The calculations used PBEsol in VASP and cover 10 crystals of space group R-3m that contain oxygen. For each, the table gives the bulk modulus, refractive index and elastic constant C13.

| crystal | bulk modulus (GPa) | long-wavelength refractive index | C13 (GPa) |
|---|---|---|---|
| ScAuO2 | 150.13 | 2.8 | 119 |
| ScZn2Al3O8 | 186.48 | 1.9 | 108 |
| MgGeO2 | 137.93 | 2.6 | 97 |
| ScAgO2 | 137.08 | 2.5 | 91 |
| Ca2MgP2O8 | 121.16 | 1.8 | 74 |
| LaAgO2 | 102.04 | 2.2 | 73 |
| KCu3O2 | 60.01 | 2.3 | 42 |
| Ba2CuIO2 | 43.83 | 2.1 | 30 |
| Cs2CdS2O6 | 35.62 | 1.8 | 19 |
| CsNaI2O8 | 14.37 | 1.7 | 6 |

Of all crystals listed, ScAuO2 has the highest refractive index (2.8), while CsNaI2O8 has the lowest refractive index (1.7). On the whole, the refractive index and the elastic constant C13 rise together, with a higher refractive index mostly matching a higher elastic constant C13. A departure from this pattern appears for KCu3O2 and ScZn2Al3O8. The refractive index is higher for KCu3O2 (2.3) than for ScZn2Al3O8 (1.9), yet the elastic constant C13 is lower for KCu3O2 (42 GPa) than for ScZn2Al3O8 (108 GPa). Averaged over the 3 crystals that contain scandium, the refractive index is 2.4, against 2.1 for the rest.